Computed band gaps for crystals of space group I-4m2

Listed below are the band gaps of 9 crystals of space group I-4m2, as calculated with G0W0@PBE in VASP. The calculations were carried out on structures that had already been relaxed with PBEsol. It should be kept in mind that the mean atomic mass follows from the formula and is not a calculated result.

| crystal | mean atomic mass (u) | band gap (eV) |
|---|---|---|
| ZrHf2SiO8 | 50.36 | 5.91 |
| Si4GeSn | 50.61 | 0.76 |
| CaLiGaP2 | 35.74 | 1.18 |
| HfTiO4 | 48.39 | 4.00 |
| BaLiGaP2 | 55.19 | 0.92 |
| SrLiGaP2 | 45.25 | 1.24 |
| B3SbP2 | 36.02 | 1.04 |
| Sn2CO2 | 56.29 | 0.77 |
| Al3Sb2P | 59.24 | 1.50 |

The largest band gap in the table is found for ZrHf2SiO8 (5.91 eV), and the smallest band gap for Si4GeSn (0.76 eV). The mean atomic mass and the band gap do not appear to be related in any systematic way here. When the table is divided into the 3 crystals that contain oxygen and the others, mean band gaps of 3.56 eV and 1.11 eV are found, respectively.